The following 9 crystals of space group P-6m2 were calculated with PBE, using VASP. For each crystal the table shows the elastic constant C13 and transverse speed of sound.

| crystal | C13 (GPa) | transverse speed of sound (km/s) |
|---|---|---|
| Y2Te2Se | 10.51 | 1.692 |
| ZrVN2 | 147.65 | 4.384 |
| HfNbN2 | 145.60 | 3.837 |
| Y2Te2S | 12.24 | 1.885 |
| InAg3 | 57.16 | 1.447 |
| Zr3MoN4 | 167.93 | 3.403 |
| Y2Te2O | 18.92 | 1.985 |
| La2Se2S | 12.44 | 1.539 |
| Ta2SeC | 123.28 | 3.286 |

The transverse speed of sound is highest for ZrVN2 (4.384 km/s) and lowest for InAg3 (1.447 km/s). The transverse speed of sound and the elastic constant C13 tend to go together in this table: a higher transverse speed of sound usually comes with a higher elastic constant C13.

Y2Te2S and InAg3 go against this trend. Y2Te2S has the higher transverse speed of sound of the two (1.885 km/s against 1.447 km/s), yet its elastic constant C13 (12.24 GPa) is lower than that of InAg3 (57.16 GPa). For Y2Te2O 1.985 km/s, Y2Te2S 1.885 km/s, Y2Te2Se 1.692 km/s, where one element moves down its group and the rest is unchanged, the transverse speed of sound decreases with each step. The mean transverse speed of sound is 3.875 km/s for the 3 crystals that contain nitrogen and 1.972 km/s for all others.